**Crystals of space group P4mm: elastic constant C13 and volume per atom**

The table gives calculated values of the elastic constant C13 and volume per atom for 17 crystals of space group P4mm. The calculations were done in the unnamed plane-wave code with PBEsol.

| crystal | C13 (GPa) | volume per atom (Å³) |
|---|---|---|
| KTi2PC | 16 | 21.5 |
| TiAlCoRh | 153 | 13.0 |
| TiTaV2Ge2 | 109 | 14.8 |
| Na2Ag2TeSe | 27 | 23.0 |
| CaSnO2 | 19 | 17.5 |
| Al3NiPtRh | 179 | 13.1 |
| HfTaNb2N4 | 186 | 10.7 |
| Ca2In3As3 | 25 | 23.1 |
| TiAlIrRu | 155 | 13.8 |
| HfTaV2Ge2 | 109 | 15.4 |
| ZrTaNb2N4 | 190 | 10.8 |
| TiTaRe2 | 192 | 15.4 |
| Al3CoNiPt | 172 | 12.4 |
| Th2AsIO2 | 19 | 21.0 |
| TiCoCu2 | 127 | 12.1 |
| ZrTiPb2O6 | 84 | 13.4 |
| PtRhIr2 | 235 | 14.2 |

Among these crystals, the volume per atom is largest for Ca2In3As3 (23.1 Å³) and smallest for HfTaNb2N4 (10.7 Å³). The volume per atom and the elastic constant C13 tend to move in opposite directions, so a larger volume per atom usually comes with a lower elastic constant C13. An exception is TiTaRe2: its volume per atom is larger than that of TiCoCu2 (15.4 Å³ against 12.1 Å³), yet its elastic constant C13 is higher (192 GPa against 127 GPa). PtRhIr2 and Al3CoNiPt also go against the tendency. Although PtRhIr2 has a larger volume per atom than Al3CoNiPt, at 14.2 Å³ versus 12.4 Å³, the elastic constant C13 of PtRhIr2 is higher, with 235 GPa against 172 GPa for Al3CoNiPt. For the crystals that contain cobalt, 3 in total, the mean volume per atom is 12.5 Å³. For the rest it is 16.3 Å³.